### Calculated formation energy, Debye temperature and shear modulus of crystals of space group Immm

For 12 crystals of space group Immm, the formation energy, Debye temperature and shear modulus were calculated with PBEsol using the unnamed plane-wave code, and the results are given in the table.

```
crystal   formation energy (eV/atom)  elastic Debye temperature (K)  shear modulus (GPa)
Mg2SnSe3                      -0.937                         302.68                33.02
Sc2Se3                        -1.705                         311.83                33.95
YSc4N5                        -1.982                         816.29               152.50
Ni2Mo                         -0.109                         479.83               107.20
Mg2SnS3                       -1.079                         393.16                37.93
Mg4ZnO5                       -2.490                         793.82               110.68
Li9BiSb2                      -0.625                         319.69                26.06
Mg2SnTe3                      -0.629                         242.75                27.02
Lu2Se3                        -1.785                         222.99                29.91
InAs                          -0.064                         234.72                27.56
TiIr2WO8                      -1.714                         439.32                80.07
IrRu3O8                       -1.065                         535.09               101.40
```

Crystals with a higher Debye temperature tend to have a higher shear modulus as well. An exception to this tendency is provided by Li9BiSb2 and Lu2Se3: Li9BiSb2 has the higher Debye temperature of the two (319.69 K against 222.99 K), yet its shear modulus (26.06 GPa) is lower than that of Lu2Se3 (29.91 GPa). In the sequence Mg2SnS3 37.93 GPa, Mg2SnSe3 33.02 GPa, Mg2SnTe3 27.02 GPa, only one element changes, moving down its group, and the shear modulus decreases throughout. Values of the shear modulus range from 26.06 GPa for Li9BiSb2 to 152.50 GPa for YSc4N5. Averaged over the 3 crystals that contain oxygen, the shear modulus is 97.38 GPa. For the other crystals, the average is 52.79 GPa.